We start from a table of 8 films with (11-20) faces that contain silicon. The columns give the work function and density of states near the Fermi level, which were obtained from PBEsol calculations run in SIESTA. Keep in mind that the geometries come from an earlier relaxation with r2SCAN.

| crystal | crystal structure | film | work function (eV) | DOS within 0.2 eV of the Fermi level (states/eV per atom) |
|---|---|---|---|---|
| Si5C3(11-20) | P3m1 | 4.8 Å | 4.550 | 0.122 |
| Zr2TaSiC4(11-20) | P3m1 | 8.5 Å | 2.932 | 0.301 |
| CaSi2(11-20) | R-3m | 3.9 Å | 3.348 | 0.479 |
| Si3C(11-20) | P3m1 | 5.1 Å | 5.060 | 0.504 |
| Co2NiSi6(11-20) | P-3m1 | 7.5 Å | 4.919 | 0.548 |
| Ni2MoSi3(11-20) | R3m | 5.6 Å | 4.414 | 0.802 |
| ScAuSi(11-20) | P-6m2 | 4.2 Å | 4.048 | 0.879 |
| V2SiC(11-20) | R-3m | 7.2 Å | 3.767 | 0.909 |

Of all the crystals listed, Si3C(11-20) has the largest work function, 5.060 eV, while Zr2TaSiC4(11-20) has the smallest, 2.932 eV. There is no obvious tendency linking work function and density of states near the Fermi level among these crystals.